# The effective hole mass and minimum direct gap of crystals of four elements

The following table summarises the effective hole mass and minimum direct gap obtained so far for 17 crystals of four elements. Every value comes from a calculation with LDA, run in CP2K.

```
crystal	structure	hole mass (mₑ)	minimum direct gap (eV)
AlGa2BN4	R3m	0.560	3.1
CaLaScO4	I4mm	1.266	2.0
Y2GaBN4	Pm	0.660	1.8
Zn5PbSe3S3	Cm	0.600	1.5
GaB2PN2	P3m1	0.380	1.4
Mg6ZnGeSe8	C2/m	0.582	1.3
YInCO	P6_3mc	0.506	1.3
Al2B4P3N3	Amm2	0.545	1.2
Y2ScGaN4	C2/m	0.497	1.2
InGaZnO4	R3m	1.003	1.2
Al2In2BN5	R3m	0.558	0.9
Sc2AlInN4	Cmmm	0.297	0.8
AlGa3SbP3	Pmm2	0.192	0.7
GaInSeS	P6_3mc	0.219	0.7
AlBAsN	P3m1	0.328	0.6
Ga4Te2SeS	Pm	0.242	0.6
AlIn3As2P2	Cm	0.101	0.5
```

Of all the entries, AlGa2BN4 shows the largest minimum direct gap, namely 3.1 eV, and AlIn3As2P2 the smallest, namely 0.5 eV. In most cases, the crystals whose minimum direct gap is larger are also those whose effective hole mass is larger. The comparison between AlGa2BN4 and InGaZnO4 runs the other way. Although the minimum direct gap of AlGa2BN4 is larger, at 3.1 eV against 1.2 eV, its effective hole mass is smaller, at 0.560 mₑ against 1.003 mₑ. With a minimum direct gap of 1.4 eV against 0.9 eV for Al2In2BN5, GaB2PN2 too has the larger minimum direct gap of its pair, and yet its effective hole mass, at 0.380 mₑ, is smaller than the 0.558 mₑ found for Al2In2BN5.